Films that contain selenium: calculated band gap, ionisation energy and electron affinity

Here we present band gap, ionisation energy and electron affinity for 6 films that contain selenium, all calculated with HSE06 in VASP. The crystal structures were relaxed beforehand with LDA.

```
crystal         crystal structure    film  band gap (eV)  ionisation energy (eV)  electron affinity (eV)
CdHgSeS(11-20)                R3m   8.4 Å            1.9                     6.1                   4.188
Bi2Se3(100)                  Pnma  11.6 Å            1.5                     5.6                   4.083
BeSe(110)             zinc blende   5.4 Å            2.6                     6.7                   4.029
ZnSe(110)             zinc blende  11.8 Å            3.0                     6.2                   3.227
Pb5SeS4(100)               I4/mmm   8.3 Å            1.6                     4.8                   3.207
Mg4Se3S(11-20)                R3m  10.3 Å            3.9                     6.8                   2.960
```

The band gap and the ionisation energy broadly rise together: where the band gap is larger, the ionisation energy is mostly higher. ZnSe(110) and BeSe(110) go against this trend: ZnSe(110) has the larger band gap of the two (3.0 eV against 2.6 eV), yet its ionisation energy is lower (6.2 eV against 6.7 eV). At the two ends of the band gap range sit Mg4Se3S(11-20), with 3.9 eV, and Bi2Se3(100), with 1.5 eV.